Overview of crystals with the wurtzite structure with calculated density, lattice parameter c and minimum optical phonon frequency

The table lists the density, lattice parameter c and minimum optical phonon frequency of 13 crystals with the wurtzite structure, calculated with WC in SIESTA 5.4.2.

```
crystal  density (g/cm³)  c (Å)  min. optical phonon at Γ (cm⁻¹)
HgSe               7.888   7.05                               19
ZnO                5.682   5.22                               54
InSb               5.581   7.60                               28
GaSb               5.475   7.14                               37
GaAs               5.197   6.61                               54
CdS                4.900   6.68                               42
SiSn               4.454   7.00                               43
AlSb               4.166   7.18                               45
AlAs               3.633   6.62                               68
AlN                3.229   5.00                              235
MgSe               3.206   6.82                               61
BP                 2.935   5.31                              208
AlP                2.317   6.37                               98
```

The highest density belongs to HgSe (7.888 g/cm³), the lowest to AlP (2.317 g/cm³). Crystals with a higher minimum optical phonon frequency mostly have a lower density. The tendency does not hold between ZnO and CdS: the minimum optical phonon frequency is 54 cm⁻¹ for ZnO and 42 cm⁻¹ for CdS, but the density is 5.682 g/cm³ for ZnO and 4.900 g/cm³ for CdS, so ZnO has the higher density. With only one element exchanged down its group, the density grows step by step: AlSb 4.166 g/cm³, GaSb 5.475 g/cm³, InSb 5.581 g/cm³. Among the 4 crystals that contain aluminium, the mean density is 3.336 g/cm³, against 5.035 g/cm³ for all other entries.